Results for crystals that contain aluminium: density of states near the Fermi level and net spin moment per atom

The table gives density of states near the Fermi level and net spin moment per atom of 10 crystals that contain aluminium. These are calculated values, obtained with PBE in FLEUR. The input structures had already been relaxed using PBEsol. Mean atomic mass is included for reference. It is derived from the formula alone.

\begin{tabular}{lrrrr}
\hline
crystal & structure & DOS within 0.2 eV of the Fermi level (states/eV per atom) & mean atomic mass (u) & net moment per atom (μB) \\
\hline
DyAl & CsCl type & 7.43 & 95 & 2.407 \\
Mn3AlNi4 & Im-3m & 0.78 & 53 & 1.608 \\
AlFeCo3Pd3 & P-4m2 & 0.89 & 72 & 1.025 \\
MnAl & CsCl type & 1.00 & 41 & 0.926 \\
AlCo2Rh & Immm & 0.96 & 62 & 0.880 \\
AlFe3Ni3Sb & Amm2 & 0.77 & 62 & 0.797 \\
VAlO3 & R-3 & 0.51 & 25 & 0.400 \\
AlCoNi & I4mm & 1.38 & 48 & 0.282 \\
Al2Co & P-3m1 & 0.59 & 38 & 0.145 \\
Ti4Al3Ru & Im-3m & 1.32 & 47 & 0.000 \\
\hline
\end{tabular}

The net spin moment per atom ranges from 0.000 μB for Ti4Al3Ru to 2.407 μB for DyAl. The trend is positive. Crystals whose net spin moment per atom is larger usually show a higher mean atomic mass. The trend fails for VAlO3 and Ti4Al3Ru. Of the two, VAlO3 has the larger net spin moment per atom, at 0.400 μB against 0.000 μB. Yet its mean atomic mass of 25 u is lower than the 47 u of Ti4Al3Ru.